## Project table of crystals that contain iron with density of states near the Fermi level, formation energy and net spin moment per atom

This table holds the density of states near the Fermi level, formation energy and net spin moment per atom for 12 crystals that contain iron. None of it is measured: the numbers were computed with PBE, using CP2K. We list the mean atomic mass for reference only, since it comes from the formula and not from the calculations.

```
crystal          structure  DOS within 0.2 eV of the Fermi level (states/eV per atom)  mean atomic mass (u)  formation energy (eV/atom)  net moment per atom (μB)
FePt             CsCl type                                                      1.282                 125.5                      -0.113                      1.75
Al2FeCo             Pmc2_1                                                      0.814                  42.2                      -0.279                      0.62
Ga2FeCo             Pmc2_1                                                      0.799                  63.6                      -0.082                      0.75
MnFeCoPd              Amm2                                                      0.793                  69.0                      -0.055                      2.22
KFe2As2             I4/mmm                                                      0.765                  60.1                      -0.231                      0.37
Fe2PdPt             I4/mmm                                                      0.689                 103.3                      -0.193                      1.71
FeCoNiPt              Pmmm                                                      0.667                  92.1                      -0.179                      1.44
FeGe                  C2/m                                                      0.663                  64.2                      -0.039                      0.79
Fe2Pt3              I4/mmm                                                      0.658                 139.4                      -0.266                      1.40
YFeO3     cubic perovskite                                                      0.475                  38.5                      -2.188                      0.54
InFeO3    cubic perovskite                                                      0.450                  43.7                      -0.995                      0.60
GaFeO3    cubic perovskite                                                      0.356                  34.7                      -0.845                      0.56
```

There is a rough trend in the table: a larger net spin moment per atom mostly comes with a higher mean atomic mass. Take MnFeCoPd (net spin moment per atom 2.22 μB, mean atomic mass 69.0 u) and Fe2Pt3 (net spin moment per atom 1.40 μB, mean atomic mass 139.4 u). The first has the larger net spin moment per atom, but its mean atomic mass is lower, which goes against the trend.

Split the table in two: the 4 crystals that contain platinum average 1.57 μB in net spin moment per atom, and the rest average 0.81 μB. No crystal in the table has a net spin moment per atom above that of MnFeCoPd (2.22 μB) or below that of KFe2As2 (0.37 μB).